Below you will find 12 films with (010) faces, each with its band gap, mean nearest-neighbour distance and ionisation energy. These numbers were calculated, not measured: the method is PBE, and the program is Quantum ESPRESSO 7.5.

```
crystal,crystal structure,film,band gap (eV),mean nearest-neighbour distance (Å),ionisation energy (eV)
TaGaO4(010),Pmc2_1,10.0 Å,2.934,1.95,7.6
HfO2(010),Pca2_1,5.0 Å,3.522,2.00,7.2
LaTaO4(010),Cmc2_1,7.5 Å,3.292,2.03,6.3
Sc4AlInN6(010),Cmmm,20.2 Å,0.447,2.16,3.8
Bi4PClO4(010),C2/m,7.8 Å,1.081,2.29,4.5
PbF2(010),Pnma,7.8 Å,4.400,2.36,6.7
Al2GaInP4(010),Cm,7.9 Å,1.445,2.38,5.6
Zn2CdSe2S(010),Cm,8.1 Å,1.750,2.40,5.8
Ge2TeS(010),Cm,12.1 Å,0.935,2.52,5.0
Sc2Se3(010),Pnma,3.8 Å,2.125,2.59,6.2
In4SbAsP2(010),Cm,8.7 Å,0.932,2.61,4.9
Cs2BrCl(010),C2/m,7.7 Å,3.602,3.52,5.1
```

There is a tendency here: a higher ionisation energy usually goes along with a larger band gap. The trend is not followed by TaGaO4(010) and Cs2BrCl(010). The ionisation energy of TaGaO4(010) is higher (7.6 eV, against 5.1 eV for Cs2BrCl(010)), while the band gap of TaGaO4(010), at 2.934 eV, is smaller than the 3.602 eV of Cs2BrCl(010).